### Table of density, bulk modulus and maximum zone-centre phonon frequency without LO shift for crystals of two elements

The table lists the density, bulk modulus and maximum zone-centre phonon frequency without LO shift of 7 crystals of two elements, which we calculate with PBE in GPAW.

```
crystal,density (g/cm³),bulk modulus (GPa),"max. phonon at Γ, no LO shift (cm⁻¹)"
VAg3 (Cu3Au type),8.836,93.8,181
Fe3Sb (Cu3Au type),8.480,119.4,241
TiGe (P6_3/mmc),4.617,81.6,317
Li3Ge2 (P4/mbm),3.215,35.2,407
ZrC (rock salt),6.595,224.3,421
Si3Sn (P3m1),3.515,68.4,452
BP (zinc blende),2.945,162.5,801
```

As a tendency, the table pairs a higher density with a lower maximum zone-centre phonon frequency without LO shift. ZrC and TiGe go against this tendency. The density of ZrC is higher (6.595 g/cm³ against 4.617 g/cm³), yet its maximum zone-centre phonon frequency without LO shift is higher (421 cm⁻¹ against 317 cm⁻¹). Of all entries, VAg3 shows the highest density (8.836 g/cm³) and BP the lowest density (2.945 g/cm³).